The table below lists minimum direct gap, ionisation energy and electron affinity for 7 films that contain oxygen. These are calculated values, obtained with HSE03 using the unnamed plane-wave code. For the structures themselves, a relaxation with PBEsol was done first, and these calculations start from it.

```
crystal           crystal structure    film  minimum direct gap (eV)  ionisation energy (eV)  electron affinity (eV)
Ta2O5(010)                     Cmmm   6.5 Å                     4.23                    6.48                     3.3
KLaTi2O6(100)                 I-42m   5.5 Å                     4.49                    5.88                     1.4
Li2NbBiO6(11-20)                R-3   5.2 Å                     2.44                    7.69                     5.3
Y2Hf2O7(010)                   C2/m   4.7 Å                     4.27                    5.92                     1.7
HfO2(100)                  P4_2/nmc   7.1 Å                     5.15                    6.60                     1.5
YNbO4(100)                     P2_1  10.2 Å                     3.92                    7.70                     3.8
Y2Si2O7(110)                   C2/m  16.1 Å                     5.61                    7.28                     1.7
```

Looking at the ionisation energy, the range runs from 5.88 eV for KLaTi2O6(100) up to 7.70 eV for YNbO4(100). The electron affinity and the ionisation energy broadly move together here. A larger electron affinity usually means a higher ionisation energy, though not in every case. The trend does not hold everywhere. Ta2O5(010) has a larger electron affinity than Y2Si2O7(110) (3.3 eV vs. 1.7 eV), and still its ionisation energy (6.48 eV) is lower than that of Y2Si2O7(110) (7.28 eV).